Below you will find 10 films that contain magnesium, each with its work function, mean nearest-neighbour distance and density of states near the Fermi level as calculated in GPAW with PBEsol.

```
crystal        crystal structure                     film  work function (eV)  mean nearest-neighbour distance (Å)  DOS within 0.2 eV of the Fermi level (states/eV per atom)
Ba2Mg(101)                I4/mcm                   14.0 Å                 2.5                                3.612                                                      1.601
Ca5Mg2(110)                    –  14 Å, Mg at the surface                 3.4                                3.431                                                      1.080
MgInPb2(100)                   –  11 Å, In at the surface                 4.0                                3.167                                                      0.427
BaMg2Pb2(100)             P4/nmm                    7.4 Å                 3.6                                3.055                                                      0.598
MgBi(11-20)              WC type                    7.3 Å                 4.0                                3.045                                                      0.395
MgScAg2(110)                   –  10 Å, Mg at the surface                 3.9                                2.856                                                      0.595
MgTi(110)              CsCl type                   14.1 Å                 3.6                                2.767                                                      1.397
MgScPd2(111)                   –   8 Å, Pd at the surface                 3.6                                2.734                                                      0.823
MgZn2(001)                  C2/c                    9.7 Å                 3.8                                2.723                                                      0.284
MgNi(110)              CsCl type                    6.4 Å                 4.2                                2.540                                                      0.519
```

On the whole, the work function goes down as the density of states near the Fermi level goes up: where the density of states near the Fermi level is higher, the work function is mostly smaller. The tendency does not hold for MgNi(110) and MgZn2(001). Although MgNi(110) has a higher density of states near the Fermi level (0.519 states/eV per atom against 0.284 states/eV per atom), its work function (4.2 eV) is larger than that of MgZn2(001) (3.8 eV). Of the crystals in the table, MgNi(110) has the largest work function (4.2 eV) and Ba2Mg(101) the smallest work function (2.5 eV).